Crystals with the antifluorite structure: calculated band gaps

Using PW91 as implemented in FLEUR MaX-R8.1, we computed the band gaps of 6 crystals with the antifluorite structure. The table below summarizes these values. The calculations start from structures that had already been relaxed with PBE. The mean atomic mass in the table is not a calculated result, but follows directly from the chemical formula.

```
crystal,mean atomic mass (u),band gap (eV)
Mg2Pb,85.27,0.00
Si2Sn,58.29,0.00
Mg2Sn,55.77,0.00
Mg2Ge,40.41,0.19
Mg2Si,25.56,0.24
Li2S,15.31,3.40
```

There is a broad tendency for the mean atomic mass to be lower in crystals whose band gap is larger.